Listed here are 12 crystals that contain calcium together with their effective hole mass, volume per atom, maximum zone-centre phonon frequency without LO shift and elastic constant C12, which were computed with PBE using VASP 6.6.1.

<table>
<tr><th>crystal</th><th>structure</th><th>hole mass (mₑ)</th><th>volume per atom (Å³)</th><th>max. phonon at Γ, no LO shift (cm⁻¹)</th><th>C12 (GPa)</th></tr>
<tr><td>CaZrAl2O6</td><td>P4/mmm</td><td>0.78</td><td>10.0</td><td>795.8</td><td>118</td></tr>
<tr><td>CaSc2SnO6</td><td>R-3</td><td>2.65</td><td>13.5</td><td>637.1</td><td>92</td></tr>
<tr><td>Ba3CaH8</td><td>Pm-3m</td><td>0.38</td><td>19.0</td><td>958.9</td><td>18</td></tr>
<tr><td>CaPbS2</td><td>P4/mmm</td><td>0.13</td><td>25.4</td><td>175.9</td><td>46</td></tr>
<tr><td>CaZnCdS3</td><td>P3m1</td><td>0.68</td><td>25.7</td><td>327.8</td><td>39</td></tr>
<tr><td>Ca3Se2S</td><td>P-6m2</td><td>0.61</td><td>25.7</td><td>278.2</td><td>31</td></tr>
<tr><td>CaMgTeSe</td><td>R3m</td><td>0.38</td><td>26.5</td><td>257.3</td><td>30</td></tr>
<tr><td>Ca2GaCuSe4</td><td>I-42m</td><td>3.84</td><td>28.8</td><td>230.7</td><td>38</td></tr>
<tr><td>NaCaLaCl6</td><td>P312</td><td>1.70</td><td>29.5</td><td>251.8</td><td>19</td></tr>
<tr><td>NaCaLaBr6</td><td>P312</td><td>1.23</td><td>34.8</td><td>165.3</td><td>15</td></tr>
<tr><td>Ba3CaBr8</td><td>Pm-3m</td><td>0.93</td><td>36.9</td><td>126.5</td><td>14</td></tr>
<tr><td>NaCaLaI6</td><td>P312</td><td>0.87</td><td>43.5</td><td>150.6</td><td>12</td></tr>
</table>

At one end of the range stands CaZrAl2O6, whose elastic constant C12 of 118 GPa is the highest in the table, and at the other end NaCaLaI6, with 12 GPa. In general, a higher elastic constant C12 goes along with a smaller volume per atom in this set. Ca2GaCuSe4 and Ba3CaH8 go against this: Ca2GaCuSe4 has the higher elastic constant C12 of the two (38 GPa against 18 GPa), yet its volume per atom is larger (28.8 Å³ against 19.0 Å³). Averaged over the 3 entries that contain sodium, the elastic constant C12 is 15 GPa, compared with 47 GPa for the rest. Going down the group in the series NaCaLaCl6 19 GPa, NaCaLaBr6 15 GPa, NaCaLaI6 12 GPa, the elastic constant C12 falls at each step.